This page collects calculated maximum shift of a host atom, defect formation energy and outward shift of the neighbours for 6 point defects in crystals that contain palladium. The calculations were carried out in UPET at the PET-OMat-S level.

| crystal | crystal structure | defect | max. shift of a host atom (Å) | defect formation energy (eV) | mean outward shift of neighbours (Å) |
|---|---|---|---|---|---|
| K2PdC2 | P-3m1 | C vacancy, cell of 29 atoms | 0.27 | 4.1 | −0.2 |
| TaNbPdS6 | – | Pd-on-S antisite (site 1 of 6), sheet, cell of 27 atoms | 0.10 | 1.9 | 0.1 |
| PdSbSe | P2_13 | Se vacancy, cell of 23 atoms | 0.49 | 1.4 | −0.1 |
| Ti2PdIrSi4 | Pm | Ti vacancy (site 2 of 2), cell of 31 atoms | 0.20 | 1.3 | −0.1 |
| ZnPd2 | Pnma | Pd vacancy (site 1 of 2), cell of 23 atoms | 0.20 | 1.3 | 0.0 |
| FeCoPd | Imm2 | Pd-on-Co antisite, cell of 27 atoms | 0.05 | −0.2 | 0.0 |

The maximum shift of a host atom of the Se vacancy in PdSbSe, 0.49 Å, is the largest value in the table. At the other end, 0.05 Å is obtained for the Pd-on-Co antisite in FeCoPd. A tendency can be seen for the maximum shift of a host atom to be smaller in crystals whose outward shift of the neighbours is larger. This does not hold for every pair. The Pd-on-S antisite in TaNbPdS6 has a larger outward shift of the neighbours than the Pd-on-Co antisite in FeCoPd (0.1 Å against 0.0 Å), but a larger maximum shift of a host atom (0.10 Å against 0.05 Å). All defects are taken as neutral. Their energies are given for atoms exchanged with the pure elements.